Crystals of three elements: elastic constant C33 and mean nearest-neighbour distance

This table holds calculated elastic constant C33 and mean nearest-neighbour distance for 15 crystals of three elements. The calculations used PET-OMat-S and were run in UPET.

| crystal | C33 (GPa) | mean nearest-neighbour distance (Å) |
|---|---|---|
| Cs3As2I9 (P-3m1) | 9.6 | 3.1229 |
| AgAuSn2 (P3m1) | 111.0 | 2.8482 |
| MgCuBi (P4/nmm) | 80.5 | 2.8110 |
| YZnSi (P-62m) | 123.5 | 2.7148 |
| CoAgSn2 (P-3m1) | 124.0 | 2.6471 |
| Hg3SeS2 (I-4m2) | 57.9 | 2.6228 |
| NiCu2Ru (P4/mmm) | 181.1 | 2.5437 |
| Zn2Al3Ni5 (P4/mmm) | 164.9 | 2.4883 |
| Al2CoCu3 (R-3m) | 114.1 | 2.3884 |
| InB6Sb7 (R3m) | 84.2 | 2.3368 |
| B6Sb5P (P3m1) | 245.4 | 2.1962 |
| Y2GaN3 (I4/mmm) | 265.4 | 2.1956 |
| VMoC2 (R-3m) | 502.6 | 2.1175 |
| Mg2MoB6 (P6/mmm) | 305.4 | 1.9820 |
| Li2SiN2 (I4/mmm) | 148.7 | 1.7972 |

In most cases, the crystal with the higher elastic constant C33 has the smaller mean nearest-neighbour distance. An exception: CoAgSn2 has a higher elastic constant C33 than InB6Sb7 (124.0 GPa against 84.2 GPa), yet its mean nearest-neighbour distance of 2.6471 Å is larger than the 2.3368 Å of InB6Sb7. The same happens for AgAuSn2 and Hg3SeS2. Of the two, AgAuSn2 has the higher elastic constant C33 (111.0 GPa vs. 57.9 GPa). Its mean nearest-neighbour distance is still larger (2.8482 Å vs. 2.6228 Å). The elastic constant C33 ranges from 9.6 GPa for Cs3As2I9 to 502.6 GPa for VMoC2.